# Shear modulus and elastic constant C12 across a set of crystals that contain silicon

We have now calculated the shear modulus and elastic constant C12 for 14 crystals that contain silicon, using PBEsol in Quantum ESPRESSO, and the results are collected in the table.

| crystal | structure | shear modulus (GPa) | C12 (GPa) |
|---|---|---|---|
| SiGe9 | I-4m2 | 51 | 19 |
| Si3SnC4 | P-43m | 148 | 129 |
| BaSrSi | half-Heusler | 12 | 12 |
| CaSiO3 | R-3c | 35 | 66 |
| ZrSiC2 | P6_3mc | 45 | 94 |
| SiSn | R-3m | 20 | 38 |
| TaSiC2 | R-3m | 185 | 172 |
| MoSiAs | P4/nmm | 90 | 154 |
| Cu2HgSiS4 | I-42m | 30 | 77 |
| SiGe2C | P-4m2 | 75 | 56 |
| Ca3SiO | Pm-3m | 54 | 29 |
| Si4SnC5 | I-4 | 160 | 94 |
| Si7Sn | P-4m2 | 54 | 33 |
| ZrSiO | P4/nmm | 121 | 114 |

TaSiC2 comes out on top for shear modulus with 185 GPa, while BaSrSi sits at the bottom with 12 GPa. As a rough rule here, the higher the shear modulus, the higher the elastic constant C12. Compare Ca3SiO with Cu2HgSiS4. The shear modulus is higher for Ca3SiO (54 GPa against 30 GPa), but the elastic constant C12 of Ca3SiO is lower (29 GPa against 77 GPa). The 5 crystals that contain carbon have a mean shear modulus of 123 GPa, compared with 52 GPa for the rest.